**Crystals of space group Amm2 that contain oxygen: band gaps**

I ran PBEsol calculations in Quantum ESPRESSO on 17 crystals of space group Amm2 that contain oxygen, and the table below collects their band gaps. The mean atomic mass is not a calculated result. It follows directly from the formula.

| crystal | band gap (eV) | mean atomic mass (u) |
|---|---|---|
| Mg2ZnCdO4 | 1.454 | 36.3 |
| Au2PbCO | 0.000 | 125.8 |
| SrZr2SnO6 | 3.307 | 48.5 |
| NaLaHf2O6 | 3.705 | 61.5 |
| NaLaZr2O6 | 3.388 | 44.0 |
| ZrHf2TiO8 | 2.772 | 52.0 |
| MgPbO2 | 0.709 | 65.9 |
| Zr2InTlO6 | 0.933 | 59.8 |
| Zr3NbO8 | 0.000 | 41.2 |
| TaSn2BiO6 | 2.055 | 72.3 |
| Zr2HfVO8 | 0.000 | 45.0 |
| CuAuO4 | 0.000 | 54.1 |
| KZr2TiO6 | 0.000 | 36.5 |
| NaLaTi2O6 | 1.984 | 35.4 |
| TaGe2BiO6 | 2.091 | 63.1 |
| CoAgO4 | 0.000 | 38.5 |
| TaVBi2O10 | 0.000 | 57.8 |

There is no evident trend connecting the mean atomic mass with the band gap in these data. Averaged over the 3 crystals that contain sodium, the band gap is 3.026 eV, against 0.952 eV for the rest.